## Crystals of space group C2/m that contain nitrogen compared by mean nearest-neighbour distance and density

The table lists the mean nearest-neighbour distance and density of 10 crystals of space group C2/m that contain nitrogen, calculated with rVV10 in the unnamed code. The mean atomic mass is obtained from the formula alone and is not an outcome of the calculations.

| crystal | mean nearest-neighbour distance (Å) | mean atomic mass (u) | density (g/cm³) |
|---|---|---|---|
| SiPb2N2Cl2 | 2.26 | 77 | 5.8 |
| B2SbN | 1.71 | 39 | 4.9 |
| B2AsN | 1.64 | 28 | 4.1 |
| B4SbN3 | 1.56 | 26 | 3.3 |
| CoC2S2N2 | 1.41 | 25 | 2.7 |
| AlB3N4 | 1.50 | 14 | 2.6 |
| AlBN2 | 1.54 | 16 | 2.4 |
| AlB2N3 | 1.50 | 15 | 2.3 |
| B2PN | 1.57 | 17 | 2.2 |
| H4C9SN2 | 1.25 | 11 | 1.7 |

SiPb2N2Cl2 has the largest mean nearest-neighbour distance in the table (2.26 Å). The smallest mean nearest-neighbour distance is found for H4C9SN2 (1.25 Å). With some exceptions, the crystals with larger mean nearest-neighbour distances are also those with higher mean atomic masses. Compare AlBN2 (mean nearest-neighbour distance 1.54 Å, mean atomic mass 16 u) with CoC2S2N2 (mean nearest-neighbour distance 1.41 Å, mean atomic mass 25 u). The mean nearest-neighbour distance is larger for AlBN2, but the mean atomic mass is lower, contrary to the tendency. In the series B2PN 1.57 Å, B2AsN 1.64 Å, B2SbN 1.71 Å, one element is replaced at each step by the next element down its group, and the mean nearest-neighbour distance increases every time.